## Effective electron mass and band gap of crystals of space group P3m1

We calculated the effective electron mass and band gap of 6 crystals of space group P3m1 at the PBEsol level with CP2K. The values are listed in the table below. The mean atomic mass requires no calculation, being determined by the composition of each crystal.

```
crystal	mean atomic mass (u)	electron mass (mₑ)	band gap (eV)
HfSi5C6	33	0.9	1.0
ZrSi7C8	24	0.9	0.9
AuSbO2	88	0.7	1.1
Si5GeC6	24	0.4	1.9
ScInO3	42	0.3	2.0
Mg4CdS5	37	0.3	2.0
```

In most cases, a crystal whose band gap is larger has an effective electron mass that is smaller.